The table below lists the calculated change in volume per atom, maximum gap near the Fermi level and distance to the site's neighbours of 7 phosphorus-doped crystals that contain arsenic. All values were obtained with PBEsol in VASP.

```
crystal     crystal structure                     defect  change in volume (%)  max. gap near the Fermi level (eV)  mean distance to neighbours (Å)
AlIn2As3                I-4m2  P-doped, cell of 30 atoms                 -0.67                               0.315                            2.484
SbAs3Te5Se                 P1  P-doped, cell of 30 atoms                 -2.21                               0.296                            2.798
LiBeAs                 P4/nmm  P-doped, cell of 24 atoms                 -1.27                               0.924                            2.230
Na3AsSe3                P2_13  P-doped, cell of 28 atoms                 -0.10                               1.846                            2.296
Al2GaAs3                 Imm2  P-doped, cell of 30 atoms                 -0.80                               1.344                            2.384
AlAs              zinc blende  P-doped, cell of 32 atoms                 -0.72                               1.306                            2.390
BAsO4                     I-4  P-doped, cell of 30 atoms                 -1.55                               4.567                            1.543
```

Among these crystals, P-doped BAsO4 has the largest maximum gap near the Fermi level, at 4.567 eV, and P-doped SbAs3Te5Se the smallest, at 0.296 eV. Where the distance to the site's neighbours is larger, the maximum gap near the Fermi level is generally smaller. One departure from the rule concerns P-doped Al2GaAs3 and P-doped LiBeAs. Although P-doped Al2GaAs3 has the larger distance to the site's neighbours (2.384 Å, compared with 2.230 Å), its maximum gap near the Fermi level of 1.344 eV is larger than the 0.924 eV of P-doped LiBeAs.